Reading a table of crystals of space group P-43m: mean nearest-neighbour distance and isotopically pure lattice thermal conductivity at 300 K

The mean nearest-neighbour distance and isotopically pure lattice thermal conductivity at 300 K of 10 crystals of space group P-43m appear in the table that follows. They come from calculations with PET-OMAD-S, carried out in UPET.

```
crystal,mean nearest-neighbour distance (Å),"lattice thermal conductivity at 300 K, single isotopes (W/(m K))"
Al3BAs4,2.261,60.0
ScB3N4,1.689,12.0
ZnBe3Se4,2.262,33.4
Mg3BeSe4,2.378,15.6
Al3InP4,2.395,26.2
Cd4Te3S,2.655,3.3
Ga3InP4,2.388,50.6
Cd4Se3S,2.574,7.7
AlB3N4,1.637,141.4
AlB3As4,2.157,89.3
```

At one end of the range of mean nearest-neighbour distances stands Cd4Te3S, with 2.655 Å. At the other end is AlB3N4, with 1.637 Å. Crystals with a larger mean nearest-neighbour distance tend, on the whole, to have a lower isotopically pure lattice thermal conductivity at 300 K. Compare Ga3InP4 with ScB3N4: Ga3InP4 has the larger mean nearest-neighbour distance, 2.388 Å as against 1.689 Å, and yet its isotopically pure lattice thermal conductivity at 300 K (50.6 W/(m K)) is higher than that of ScB3N4 (12.0 W/(m K)).